# Distance to the site's neighbours, maximum atomic spin moment and change in volume per atom of point defects in crystals that contain magnesium

Calculations with PBEsol in VASP give the distance to the site's neighbours, maximum atomic spin moment and change in volume per atom of the 9 point defects in crystals that contain magnesium listed in the table below.

<table>
<tr><th>crystal</th><th>crystal structure</th><th>defect</th><th>mean distance to neighbours (Å)</th><th>max. spin moment of an atom (μB)</th><th>change in volume (%)</th></tr>
<tr><td>MgSiN2</td><td>R3m</td><td>12.5% C</td><td>1.721</td><td>0.3</td><td>1.530</td></tr>
<tr><td>CeLuMgGe2</td><td>Cmmm</td><td>25% Si</td><td>2.902</td><td>0.4</td><td>−0.862</td></tr>
<tr><td>MgGaInO4</td><td>R3m</td><td>6.25% N</td><td>2.164</td><td>0.4</td><td>0.740</td></tr>
<tr><td>LiMgVO4</td><td>Cmcm</td><td>Cd-doped, cell of 28 atoms</td><td>2.197</td><td>0.5</td><td>3.663</td></tr>
<tr><td>MgZn2O3</td><td>I-4m2</td><td>Cu-doped, cell of 30 atoms</td><td>1.979</td><td>0.6</td><td>−0.316</td></tr>
<tr><td>MgZn2Cd3O6</td><td>P3m1</td><td>16.7% Cu</td><td>2.006</td><td>0.6</td><td>−0.253</td></tr>
<tr><td>MgWO4</td><td>P2/c</td><td>25% Cu</td><td>2.073</td><td>0.6</td><td>−0.551</td></tr>
<tr><td>MgZnO2</td><td>R3m</td><td>Ni-doped, cell of 32 atoms</td><td>1.953</td><td>1.5</td><td>−0.256</td></tr>
<tr><td>MgZn3O4</td><td>P3m1</td><td>Mn-doped, cell of 32 atoms</td><td>2.016</td><td>4.3</td><td>0.556</td></tr>
</table>

One looks in vain here for a clear link between the maximum atomic spin moment and the distance to the site's neighbours. The largest distance to the site's neighbours in the table belongs to CeLuMgGe2 with 25% Si (2.902 Å), the smallest to MgSiN2 with 12.5% C (1.721 Å).